Calculated outward shift of the neighbours, defect formation energy, maximum shift of a host atom and maximum atomic spin moment of fluorine vacancies

Calculations with PBEsol in the unnamed plane-wave code gave the outward shift of the neighbours, defect formation energy, maximum shift of a host atom and maximum atomic spin moment of 8 fluorine vacancies. These values are collected in the table.

| crystal | crystal structure | defect | mean outward shift of neighbours (Å) | defect formation energy (eV) | max. shift of a host atom (Å) | max. spin moment of an atom (μB) |
|---|---|---|---|---|---|---|
| CdPtF6 | R-3 | F vacancy, cell of 31 atoms | -0.1 | 3.5 | 0.3 | 0.422 |
| CoF2 | P4_2/mnm | F vacancy, −1.6% biaxial strain in the (001) plane, cell of 23 atoms | -0.1 | 4.4 | 0.1 | 2.502 |
| LuSc2F9 | Cmmm | F vacancy (site 3 of 4), cell of 23 atoms | 0.0 | 6.5 | 0.3 | 0.126 |
| RbCaF3 | cubic perovskite | F vacancy, cell of 39 atoms | 0.0 | 6.4 | 0.1 | 0.026 |
| CrF3 | R-3c | F vacancy, cell of 31 atoms | 0.0 | 4.7 | 0.1 | 2.604 |
| NaMgF3 | Pnma | F vacancy (4-fold site), cell of 39 atoms | 0.0 | 6.7 | 0.1 | 0.018 |
| Rb3KH2F2 | I4/mmm | F vacancy, cell of 31 atoms | 0.1 | 6.0 | 0.2 | 0.016 |
| K2TiF6 | P-3m1 | F vacancy, cell of 26 atoms | 0.2 | 5.1 | 1.0 | 0.341 |

The maximum atomic spin moment ranges from 0.016 μB for the F vacancy in Rb3KH2F2 to 2.604 μB for the F vacancy in CrF3. Crystals with a larger maximum atomic spin moment mostly have a lower defect formation energy. Check the F vacancy in LuSc2F9 and the F vacancy in Rb3KH2F2 for yourself. The F vacancy in LuSc2F9 has the larger maximum atomic spin moment (0.126 μB, against 0.016 μB for the F vacancy in Rb3KH2F2), yet its defect formation energy (6.5 eV) is higher than that of the F vacancy in Rb3KH2F2 (6.0 eV).

Each defect is neutral. Its energy assumes that atoms go to or come from the pure elements.